PW91 calculations performed in SIESTA 5.4.2 provide the volume per atom, lattice parameter c and density of the 14 crystals of space group R32 collected here. The mean atomic mass listed in the table is obtained from the formula and does not depend on the calculations. Not all of these crystals are necessarily makeable, and calculations of this kind do not decide the matter. Some exist only on paper.

```
crystal      volume per atom (Å³)  mean atomic mass (u)  c (Å)  density (g/cm³)
BaLa2TiO6                   18.24                  55.9  16.30             5.09
Mg5Pb                       24.12                  54.8  15.84             3.77
Mg5In                       23.04                  39.4  15.59             2.84
Mg5Ag                       20.98                  38.2  15.03             3.03
Lu2YAlO6                    13.69                  56.2  14.94             6.82
Au5Sn                       18.77                 183.9  14.64            16.27
ScInO3                      12.70                  41.6  14.63             5.43
Lu2YScO6                    13.95                  58.0  14.52             6.90
Au5Bi                       19.65                 199.0  14.49            16.81
Sc2AlBiO6                   12.53                  42.2  14.34             5.59
Sc2TiBiO6                   12.85                  44.3  14.09             5.72
LuSc2BiO6                   12.97                  57.0  13.78             7.30
ScAlO3                      10.34                  24.0  13.66             3.85
Ba2Au3Sb3O8                 16.63                  84.9  11.21             8.48
```

A larger lattice parameter c is, for most entries, accompanied by a larger volume per atom. This does not apply to every pair. ScInO3 has a larger lattice parameter c than Ba2Au3Sb3O8 (14.63 Å and 11.21 Å) and nevertheless a smaller volume per atom (12.70 Å³ and 16.63 Å³).

The tendency is also not followed by Lu2YAlO6 relative to Au5Bi. The lattice parameter c is larger for Lu2YAlO6 (14.94 Å) than for Au5Bi (14.49 Å), whereas the volume per atom is smaller for Lu2YAlO6 (13.69 Å³) than for Au5Bi (19.65 Å³). No crystal in the table exceeds the lattice parameter c of BaLa2TiO6 (16.30 Å), and none falls below that of Ba2Au3Sb3O8 (11.21 Å). The mean lattice parameter c is 13.45 Å for the 3 crystals that contain gold and 14.79 Å for all other crystals in the table. Although the lattice parameter c of Lu2YScO6, 14.52 Å, is almost equal to that of Au5Bi, 14.49 Å, their volumes per atom differ clearly, at 13.95 Å³ and 19.65 Å³.